The table below lists density of states near the Fermi level and lattice parameter c for 6 crystals of space group P2/m that contain tin, calculated with r2SCAN in GPAW.

```
crystal     DOS within 0.2 eV of the Fermi level (states/eV per atom)  c (Å)
InCuAu2Sn4                                                      0.393   7.76
InAu2PdSn4                                                      0.403   7.76
Au3PdSn4                                                        0.320   7.36
CuAu3Sn4                                                        0.319   7.43
InAgAu2Sn4                                                      0.415   7.88
CoNiAu2Sn4                                                      0.450   7.11
```

In this table, lattice parameter c and density of states near the Fermi level show no clear relation. Averaged over the 3 crystals that contain indium, lattice parameter c is 7.80 Å. Over the other crystals it is 7.30 Å. The largest lattice parameter c in the table belongs to InAgAu2Sn4 at 7.88 Å, the smallest to CoNiAu2Sn4 at 7.11 Å.